Density, minimum direct gap and formation energy in a set of crystals of three elements

The following table holds calculated values. It gives the density, minimum direct gap and formation energy for 8 crystals of three elements. The calculations used PBEsol in VASP.

<table>
<tr><th>crystal</th><th>density (g/cm³)</th><th>minimum direct gap (eV)</th><th>formation energy (eV/atom)</th></tr>
<tr><td>Pb2TeSe5 (C2/c)</td><td>6.92</td><td>0.467</td><td>−0.15</td></tr>
<tr><td>PbTiO3 (P2_1/m)</td><td>6.63</td><td>2.975</td><td>−2.39</td></tr>
<tr><td>Zn4Te3S (P-43m)</td><td>5.49</td><td>1.021</td><td>−0.46</td></tr>
<tr><td>Be3CdTe4 (P-43m)</td><td>5.41</td><td>1.807</td><td>−0.30</td></tr>
<tr><td>Ba3P2O8 (R-3m)</td><td>5.26</td><td>5.242</td><td>−2.98</td></tr>
<tr><td>Mg5CdO6 (Cmmm)</td><td>4.50</td><td>3.325</td><td>−2.46</td></tr>
<tr><td>KNaI2 (R-3m)</td><td>3.48</td><td>3.683</td><td>−1.51</td></tr>
<tr><td>Al5B3N8 (Cm)</td><td>3.35</td><td>4.173</td><td>−1.19</td></tr>
</table>

The highest formation energy belongs to Pb2TeSe5. The lowest formation energy belongs to Ba3P2O8. Crystals with a higher formation energy mostly have a smaller minimum direct gap. Al5B3N8 and PbTiO3 form an exception. Al5B3N8 has the higher formation energy of the two, with −1.19 eV/atom against −2.39 eV/atom. Its minimum direct gap, however, is larger, with 4.173 eV against 2.975 eV. Of the crystals in the table, 3 contain oxygen. For these, the formation energy averages −2.61 eV/atom. For the rest, it averages −0.72 eV/atom.